For 11 crystals that contain iron, the mean nearest-neighbour distance, density of states near the Fermi level and density were calculated with PBEsol in VASP, and the table gathers the results.

| crystal | mean nearest-neighbour distance (Å) | DOS within 0.2 eV of the Fermi level (states/eV per atom) | density (g/cm³) |
|---|---|---|---|
| GdFe2 (cubic Laves) | 2.66 | 1.11 | 9.9 |
| MnAl2FeSn2 (P-4m2) | 2.57 | 0.74 | 6.7 |
| FeCo2Pd (P4/mmm) | 2.55 | 0.92 | 9.9 |
| Fe4CoNiPt2 (Amm2) | 2.51 | 1.01 | 12.5 |
| ZrGa2Fe2 (I4/mmm) | 2.49 | 0.59 | 7.7 |
| Fe4Ni5Pt (P2/m) | 2.46 | 0.78 | 10.5 |
| Fe7Co (Im-3m) | 2.42 | 0.85 | 8.5 |
| FeSnAs (Pmn2_1) | 2.39 | 0.72 | 8.0 |
| Fe3S4 (C2/m) | 2.19 | 0.72 | 5.6 |
| TiFeO3 (R-3) | 1.92 | 0.40 | 5.0 |
| Fe2N3 (P-3m1) | 1.70 | 0.41 | 6.3 |

Of all the crystals listed, GdFe2 has the largest mean nearest-neighbour distance (2.66 Å) and Fe2N3 the smallest mean nearest-neighbour distance (1.70 Å). Crystals with a larger mean nearest-neighbour distance tend to have a higher density of states near the Fermi level as well. MnAl2FeSn2 and Fe4CoNiPt2 do not fit the pattern. The mean nearest-neighbour distance of MnAl2FeSn2, 2.57 Å, is larger than that of Fe4CoNiPt2, 2.51 Å, but its density of states near the Fermi level is lower: 0.74 states/eV per atom versus 1.01 states/eV per atom. A close match in mean nearest-neighbour distance does not guarantee one in density of states near the Fermi level. Fe4CoNiPt2 (2.51 Å) and ZrGa2Fe2 (2.49 Å) show this, with densities of states near the Fermi level of 1.01 states/eV per atom and 0.59 states/eV per atom.